Computed minimum direct gap, ionisation energy and electron affinity of films that contain silicon

The data set covers 9 films that contain silicon. For each crystal it gives minimum direct gap, ionisation energy and electron affinity, calculated with HSEsol using VASP. The structures used here come from an earlier relaxation with r2SCAN.

```
crystal,crystal structure,film,minimum direct gap (eV),ionisation energy (eV),electron affinity (eV)
Si3Sn(11-20),P3m1,"8.0 Å, H-capped",2.50,5.152,3.066
Si2GeSn(11-20),P3m1,"8.2 Å, H-capped",2.50,5.133,3.189
ZnSiN2(11-20),P3m1,4.6 Å,2.34,6.362,4.023
CdSiBi2(110),I-42d,6.9 Å,0.37,4.707,4.437
MgSiAs2(110),I-42d,10.5 Å,1.60,5.684,4.088
Si5Sn(11-20),P3m1,"6.0 Å, H-capped",2.07,5.276,3.207
Si2Ge2SnC(11-20),P3m1,3.8 Å,1.37,5.314,4.134
Si2Ge(11-20),P3m1,"3.9 Å, H-capped",2.83,5.494,2.663
SiGe(110),zinc blende,"9.8 Å, H-capped",1.65,4.927,3.276
```

Where the minimum direct gap is larger, the electron affinity is usually smaller. ZnSiN2(11-20) and Si5Sn(11-20) run against this tendency. The minimum direct gap of ZnSiN2(11-20) is larger, at 2.34 eV against 2.07 eV. Yet its electron affinity is larger, at 4.023 eV against 3.207 eV. The electron affinity ranges from 2.663 eV for Si2Ge(11-20) to 4.437 eV for CdSiBi2(110).